Let's start with the table. It holds the lattice parameter c, lattice parameter b and density of states near the Fermi level of 7 crystals of space group C2 that contain germanium, all computed with PBE in CP2K 2026.2.

| crystal | c (Å) | b (Å) | DOS within 0.2 eV of the Fermi level (states/eV per atom) |
|---|---|---|---|
| HfWSi2Ge2 | 5.01 | 8.913 | 0.261 |
| HfNbSi2Ge2 | 5.13 | 8.695 | 0.287 |
| ZrWSi2Ge2 | 5.04 | 8.916 | 0.291 |
| ZrTiSi3Ge | 5.10 | 8.618 | 0.359 |
| Ti2Si3Ge | 4.95 | 8.371 | 0.368 |
| TiWSi2Ge2 | 4.94 | 8.660 | 0.373 |
| ScTaGe2Pb2 | 5.53 | 9.465 | 0.463 |

Of all the crystals here, ScTaGe2Pb2 has the highest density of states near the Fermi level, at 0.463 states/eV per atom, and HfWSi2Ge2 has the lowest, at 0.261 states/eV per atom. The density of states near the Fermi level and the lattice parameter b seem unrelated for these crystals, at least in any way the table makes clear. The density of states near the Fermi level decreases steadily in TiWSi2Ge2 0.373 states/eV per atom, ZrWSi2Ge2 0.291 states/eV per atom, HfWSi2Ge2 0.261 states/eV per atom, where one element steps down its group in the periodic table.